Calculated longitudinal speed of sound, elastic constant C12 and elastic constant C33 for crystals of space group R-3m

Below are the longitudinal speed of sound, elastic constant C12 and elastic constant C33 of 10 crystals of space group R-3m. The calculations used LDA as implemented in CP2K 2026.2.

| crystal | longitudinal speed of sound (km/s) | C12 (GPa) | C33 (GPa) |
|---|---|---|---|
| InAlN2 | 7.71 | 140.66 | 492 |
| NiO | 6.92 | 194.73 | 309 |
| SiGe | 6.43 | 45.43 | 184 |
| Si3Sn | 6.25 | 47.59 | 158 |
| Cs2CdS2O6 | 4.06 | 52.16 | 48 |
| GeSb2Te2Se2 | 3.93 | 25.13 | 83 |
| RbKSn2O3 | 3.79 | 26.32 | 67 |
| CdPbSe2 | 3.60 | 47.66 | 93 |
| GeBi2Se4 | 3.22 | 34.81 | 78 |
| CsLaTe2 | 3.15 | 15.99 | 52 |

Compared pair by pair, the crystal whose longitudinal speed of sound is higher usually has the higher elastic constant C12 too. The tendency does not hold for SiGe and Cs2CdS2O6. Although SiGe has a higher longitudinal speed of sound (6.43 km/s against 4.06 km/s), its elastic constant C12 of 45.43 GPa is lower than the 52.16 GPa of Cs2CdS2O6. GeSb2Te2Se2 and CdPbSe2 also go against the tendency. With 3.93 km/s, GeSb2Te2Se2 has a higher longitudinal speed of sound than CdPbSe2 with 3.60 km/s. Its elastic constant C12 is nevertheless lower: 25.13 GPa against 47.66 GPa. The elastic constant C12 ranges from 15.99 GPa for CsLaTe2 to 194.73 GPa for NiO.